We ran MACE-MPA-0 calculations in MACE 0.3.16 on 10 crystals of space group Cm that contain oxygen and collected their mean nearest-neighbour distance and Poisson's ratio in the table below.

| crystal | mean nearest-neighbour distance (Å) | Poisson's ratio |
|---|---|---|
| La3AlO6 | 2.104 | 0.27 |
| Al3In2CuO8 | 1.903 | 0.33 |
| Sc2SiGeO7 | 1.764 | 0.32 |
| La2SiGeO7 | 1.825 | 0.36 |
| Y2ScAlO6 | 1.985 | 0.30 |
| GdAlGa2O6 | 1.914 | 0.34 |
| Y2SiGeO7 | 1.797 | 0.32 |
| ScIn3O6 | 2.097 | 0.37 |
| Mg3HgO4 | 2.017 | 0.34 |
| MgZn3Cd2O6 | 2.029 | 0.37 |

Knowing the mean nearest-neighbour distance of a crystal here does not tell you much about its Poisson's ratio. The 4 crystals that contain aluminium have a mean Poisson's ratio of 0.31. The others average 0.35.